We report calculated density, formation energy and mean nearest-neighbour distance for 13 crystals of space group P-3m1. Calculations used SevenNet-0 in SevenNet. The mean atomic mass is not a calculated quantity. It follows directly from the chemical formula.

```
crystal	density (g/cm³)	mean atomic mass (u)	formation energy (eV/atom)	mean nearest-neighbour distance (Å)
Rb2Al2Sb2O7	3.93	44.6	-2.19	2.00
Hf2GeN4	8.45	69.4	-0.89	1.93
CoNiAs2	7.88	66.9	-0.31	2.42
Co2IrSi6	6.39	53.2	-0.47	2.31
FeNiTe2	8.44	92.4	-0.10	2.62
MnPtSe2	8.71	102.0	-0.25	2.67
VCrMo2N4	7.77	43.9	-0.67	2.09
Al6CoNi2	4.18	37.6	-0.49	2.42
Rb2IrF6	4.97	53.0	-2.19	2.21
In2Au3	12.21	164.1	-0.18	2.83
BaCd2P2	5.36	84.8	-0.62	2.81
Fe3Co2Pt	10.83	80.1	-0.11	2.42
TaNb2N3	10.09	68.1	-0.92	2.16
```

The data show a general trend of formation energy rising with mean nearest-neighbour distance. BaCd2P2 deviates from this trend: its mean nearest-neighbour distance (2.81 Å) exceeds that of Fe3Co2Pt (2.42 Å), yet its formation energy (-0.62 eV/atom) is lower than that of Fe3Co2Pt (-0.11 eV/atom).